Niobium-doped crystals compared by change in volume per atom and density of states near the Fermi level

For 12 niobium-doped crystals the table gives change in volume per atom and density of states near the Fermi level. The numbers were calculated with PBEsol, run in VASP.

| crystal | crystal structure | defect | change in volume (%) | DOS within 0.4 eV of the Fermi level (states/eV per atom) |
|---|---|---|---|---|
| Lu2Al8Co | P4/mmm | Nb-doped, cell of 33 atoms | -1.94 | 0.334 |
| ZrTi2N3 | P-3m1 | Nb-doped, cell of 24 atoms | -1.08 | 0.387 |
| Hf2TiCN2 | P-3m1 | Nb-doped, cell of 24 atoms | -0.84 | 0.339 |
| HfTi2N3 | I4/mmm | Nb-doped, cell of 30 atoms | -0.74 | 0.392 |
| TaAl3 | Cmmm | Nb-doped, cell of 36 atoms | 0.03 | 0.488 |
| HfTaC2 | R-3m | Nb-doped, cell of 28 atoms | 0.05 | 0.273 |
| WMoN2 | P3m1 | Nb-doped, cell of 32 atoms | 0.30 | 0.410 |
| TaCo6W | P4/mmm | Nb-doped, cell of 32 atoms | 0.35 | 0.940 |
| TiSi | Cmmm | Nb-doped, cell of 32 atoms | 0.63 | 0.594 |
| WMo2C3 | P-6m2 | Nb-doped, cell of 24 atoms | 0.81 | 0.249 |
| VAlC2 | P3m1 | Nb-doped, +2% biaxial strain in the (0001) plane, cell of 32 atoms | 1.21 | 0.337 |
| TiVO4 | Cmmm | Nb-doped, cell of 24 atoms | 2.74 | 0.361 |

Sorting by density of states near the Fermi level does not put the change in volume per atom in any recognisable order. The largest change in volume per atom belongs to Nb-doped TiVO4, at 2.74 %, and the smallest change in volume per atom to Nb-doped Lu2Al8Co, at -1.94 %.